### Values of shear modulus and volume per atom across crystals that contain selenium

The table below lists the shear modulus and volume per atom of 20 crystals that contain selenium, all calculated with MACE-MPA-0+D3(BJ) in MACE.

```
crystal,shear modulus (GPa),volume per atom (Å³)
ZnSe (P4/nmm),16,22.7
W4Te3Se5 (Cm),36,22.3
Zn2Cd2TeSe3 (Fmm2),17,27.1
W3Se5S (Cm),44,20.0
GeSn3Se8 (P2/m),15,24.7
WMoSe2S2 (P3m1),36,19.1
WSe2 (R3m),42,20.4
GaInSe2 (P-3m1),18,27.5
W3SeS5 (Cm),45,18.2
Sb2Te2Se (P-1),17,29.8
Cd6Te5Se (Cm),11,34.0
MgSe (zinc blende),18,26.1
Y2Cu2SeSO2 (Imma),34,15.4
In2CdSe3S (P1),15,27.9
Ga5InTe5Se (Cm),16,29.4
In8Se5S3 (Cm),17,29.2
W3MoTe2Se2S4 (Pm),37,20.0
La2SeO6 (C2/c),40,14.3
Zn5CdSe2S4 (Cm),26,21.4
VCu3Se3S (R3m),27,20.2
```

On the whole, the shear modulus goes down as the volume per atom goes up. Expect some exceptions. Take WSe2 (volume per atom 20.4 Å³, shear modulus 42 GPa) and Y2Cu2SeSO2 (volume per atom 15.4 Å³, shear modulus 34 GPa). The first has the larger volume per atom, but its shear modulus is higher, which goes against the trend. ZnSe and W4Te3Se5 have nearly the same volume per atom, 22.7 Å³ and 22.3 Å³, but clearly different values of the shear modulus, 16 GPa and 36 GPa. Split the table in two: the 6 crystals that contain tungsten average 40 GPa in shear modulus, and the rest average 20 GPa. Calculations of this kind do not tell us whether all of these crystals can be made, and some of them exist only on paper.